### Calculated density and lattice parameter a of crystals of space group Im-3

Calculated values of density and lattice parameter a follow for 8 crystals of space group Im-3. Method: LDA. Program: VASP 6.6.1. Mean atomic mass is taken from the formula rather than calculated.

```
crystal   density (g/cm³)  mean atomic mass (u)  a (Å)
CeOs4P12              8.1                  74.9   8.04
EuRu4P12              6.1                  54.6   7.98
LuFe4P12              5.7                  45.3   7.66
CeFe4P12              5.4                  43.2   7.68
LaFe4P12              5.3                  43.2   7.71
RhSb3                 8.0                 117.0   9.20
LaRu4P12              5.9                  53.8   8.00
CeRu4P12              6.0                  53.9   7.98
```

On the whole, the mean atomic mass is higher where the lattice parameter a is larger. LaFe4P12 and LuFe4P12 are an exception. The lattice parameter a of LaFe4P12, 7.71 Å, exceeds that of LuFe4P12, 7.66 Å, yet the mean atomic mass of LaFe4P12 is lower: 43.2 u against 45.3 u. The smallest lattice parameter a is that of LuFe4P12, 7.66 Å. The largest is that of RhSb3, 9.20 Å. Among the crystals, the 3 that contain iron average 7.68 Å in lattice parameter a. The others average 8.24 Å.